Here we have 8 crystals that contain beryllium. Their band gaps were computed with PBE, using VASP. The geometries come from an earlier relaxation with PBEsol. The formula alone gives the mean atomic mass, so that column does not depend on the calculations.

```json
[
  {"crystal": "Be3CdSeS3", "structure": "R3m", "band gap (eV)": 0.871, "mean atomic mass (u)": 39.3},
  {"crystal": "BePbAs2", "structure": "R3m", "band gap (eV)": 0.000, "mean atomic mass (u)": 91.5},
  {"crystal": "Na2BeO2", "structure": "I4/mmm", "band gap (eV)": 2.468, "mean atomic mass (u)": 17.4},
  {"crystal": "Na2Be2O3", "structure": "P2_1/c", "band gap (eV)": 4.437, "mean atomic mass (u)": 16.0},
  {"crystal": "Be3Ga", "structure": "P-6m2", "band gap (eV)": 0.000, "mean atomic mass (u)": 24.2},
  {"crystal": "Be3Sn", "structure": "P-6m2", "band gap (eV)": 0.000, "mean atomic mass (u)": 36.4},
  {"crystal": "BeGeAs2", "structure": "P3m1", "band gap (eV)": 0.000, "mean atomic mass (u)": 57.9},
  {"crystal": "LiBeAs", "structure": "P4/nmm", "band gap (eV)": 0.990, "mean atomic mass (u)": 30.3}
]
```

For most of these crystals, a larger band gap goes along with a lower mean atomic mass. Look at Be3CdSeS3 and Be3Ga to see that the rule is not strict: Be3CdSeS3 has a larger band gap (0.871 eV against 0.000 eV), but a higher mean atomic mass (39.3 u against 24.2 u). Measured band gaps are usually larger than those from PBE.